Films with (11-20) faces that contain iodine: minimum direct gap, surface energy and ionisation energy

I ran LDA calculations in VASP for 6 films with (11-20) faces that contain iodine. The table gives the resulting minimum direct gap, surface energy and ionisation energy for each of them.

| crystal | crystal structure | film | minimum direct gap (eV) | surface energy (J/m²) | ionisation energy (eV) |
|---|---|---|---|---|---|
| CdHgAsI(11-20) | R3m | 8.9 Å | 1.1 | 0.216 | 5.2 |
| InCuPI(11-20) | R3m | 6.2 Å | 0.7 | 0.541 | 5.2 |
| Cs2ICl(11-20) | R-3m | 10.0 Å | 3.6 | 0.216 | 5.3 |
| InAgAsI(11-20) | R3m | 4.3 Å | 1.8 | 0.356 | 5.5 |
| Hg2AsI(11-20) | R3m | 4.4 Å | 2.0 | 0.160 | 5.8 |
| CsICl2(11-20) | R-3m | 9.0 Å | 2.2 | 0.148 | 5.8 |

I see a tendency for surface energy and ionisation energy to move in opposite directions, with some exceptions. Among the exceptions I count InAgAsI(11-20) and CdHgAsI(11-20). Here the crystal with the higher surface energy, InAgAsI(11-20) (0.356 J/m² against 0.216 J/m²), has the higher ionisation energy (5.5 eV against 5.2 eV).